For 10 crystals of three elements, the effective hole mass and band gap were calculated with LDA in FLEUR MaX-R8.1. The values are given below. Prior to these calculations, all structures had been relaxed with PBE+D3(BJ).

```
crystal          hole mass (mₑ)  band gap (eV)
SrIF (P4/nmm)               0.8          4.057
MgCdCl4 (C2/m)              1.4          3.598
BiClO (P4/nmm)              1.2          2.515
SnPbI4 (P2/m)               0.7          1.728
Au2BrCl (I-4m2)             0.4          1.460
ZnSiN2 (R3m)                0.6          0.801
HgPbSe2 (R3m)               0.4          0.605
MoTeSe (P6_3mc)             1.1          0.525
Bi4TeS5 (C2/m)              0.3          0.506
In2SeS (P6_3mc)             0.1          0.358
```

Crystals with a larger effective hole mass mostly have a larger band gap as well. An exception is MoTeSe: its effective hole mass is larger than that of Au2BrCl (1.1 mₑ against 0.4 mₑ), yet its band gap is smaller (0.525 eV against 1.460 eV). The 3 crystals that contain chlorine have a mean effective hole mass of 1.0 mₑ, the others one of 0.6 mₑ.

Band gaps from LDA are, as a rule, smaller than the measured gaps.